# Films with (010) faces: surface energy, electron affinity and minimum direct gap

We calculated surface energy, electron affinity and minimum direct gap for 9 films with (010) faces. All values come from r2SCAN calculations carried out in the unnamed code.

```
crystal,crystal structure,film,surface energy (J/m²),electron affinity (eV),minimum direct gap (eV)
Y2Hf2O7(010),C2/m,9.4 Å,1.38,1.8,4.22
ThTi2O6(010),C2/m,3.8 Å,0.88,3.4,3.81
LaSbO4(010),Pbcn,6.5 Å,1.03,2.1,3.48
Mg3Zn2O5(010),Immm,4.3 Å,0.98,2.4,2.93
SrSnS2(010),P2_1/c,11.7 Å,0.29,2.1,2.08
Ag2SiTe3(010),Cmc2_1,3.8 Å,0.21,3.8,1.69
Cd2HgSeS2(010),Cm,6.2 Å,0.38,4.2,1.69
BaSe2(010),C2/c,12.0 Å,0.61,3.2,0.99
SnPb4Te2S3(010),I4mm,6.2 Å,0.09,3.0,0.82
```

Of all the entries, Y2Hf2O7(010) reaches the highest surface energy and SnPb4Te2S3(010) the lowest, with 1.38 J/m² and 0.09 J/m² respectively. As a rule, though not without exceptions, the surface energy is higher for crystals whose minimum direct gap is larger. A departure from this pattern is seen for SrSnS2(010) and BaSe2(010). Their minimum direct gaps are 2.08 eV and 0.99 eV, so SrSnS2(010) has the larger minimum direct gap, but the surface energies are 0.29 J/m² and 0.61 J/m², so the surface energy of SrSnS2(010) is lower. Separating the table into crystals that contain oxygen and those that do not gives mean surface energies of 1.07 J/m² for the 4 in the first group and 0.32 J/m² for the rest.